This entry collects net spin moment per atom and surface energy of 9 films with (11-20) faces that contain nickel. We calculated everything with PBEsol, using GPAW.

```
crystal         crystal structure   film  net moment per atom (μB)  surface energy (J/m²)
FeNi(11-20)               WC type  3.7 Å                     1.818                    2.6
CoNi(11-20)               WC type  4.9 Å                     1.277                    2.9
CoNiPt(11-20)                P3m1  5.2 Å                     0.992                    2.4
CoNiRu(11-20)                P3m1  3.8 Å                     0.818                    2.8
NiPt(11-20)                  R-3m  8.0 Å                     0.579                    2.4
NiPd(11-20)                  R-3m  8.0 Å                     0.562                    2.1
CsNiCl3(11-20)           P6_3/mmc  7.1 Å                     0.400                    0.2
CeNiAs(11-20)            P6_3/mmc  4.0 Å                     0.320                    1.5
NiCu(11-20)                  R-3m  7.4 Å                     0.202                    2.4
```

- On the whole, crystals with a larger net spin moment per atom also have a higher surface energy, though not every pair follows this.
- NiPd(11-20) and NiCu(11-20) don't fit this. The net spin moment per atom of NiPd(11-20) is larger (0.562 μB vs. 0.202 μB), but its surface energy of 2.1 J/m² is lower than the 2.4 J/m² of NiCu(11-20).
- The surface energy of CoNi(11-20) is highest in the table at 2.9 J/m², while that of CsNiCl3(11-20) is lowest at 0.2 J/m².